## Results for films with (101) faces: surface energy and mean nearest-neighbour distance

We consider 14 films with (101) faces. Their surface energy and mean nearest-neighbour distance were computed in UPET at the PET-MAD-S 1.6 level and are listed below.

```
crystal        crystal structure    film  surface energy (J/m²)  mean nearest-neighbour distance (Å)
Al3Ru2(101)               I4/mmm  12.0 Å                   2.72                                 2.51
Ti2N(101)               I4_1/amd  11.2 Å                   2.55                                 2.00
PtW(101)                  P4/mmm  11.4 Å                   2.41                                 2.68
PdPt(101)                 P4/mmm   4.6 Å                   1.70                                 2.69
CuIr2(101)                I4/mcm   8.8 Å                   1.55                                 2.49
Th2Cu(101)                I4/mcm   8.9 Å                   1.30                                 2.87
Th2Al(101)                I4/mcm  11.2 Å                   1.26                                 3.05
ZnPd(101)                 P4/mmm   8.9 Å                   1.24                                 2.59
MgF2(101)                 rutile  10.3 Å                   0.90                                 1.95
BaRh2As2(101)             I4/mmm   7.7 Å                   0.88                                 2.58
CuO(101)                P4_2/mmc  10.1 Å                   0.81                                 1.87
La2BiTe(101)            I4_1/amd  11.6 Å                   0.80                                 3.17
PdPb2(101)                I4/mcm   9.1 Å                   0.58                                 2.82
CaCdF4(101)               P4/mmm  12.7 Å                   0.50                                 2.32
```

Among these crystals, the surface energy of Al3Ru2(101) is highest, namely 2.72 J/m². That of CaCdF4(101) is lowest, namely 0.50 J/m². In this table, the surface energy and the mean nearest-neighbour distance show no clear relation. Take CuO(101), with a surface energy of 0.81 J/m², and La2BiTe(101), with 0.80 J/m². The two are close. The mean nearest-neighbour distance, at 1.87 Å and 3.17 Å, is not.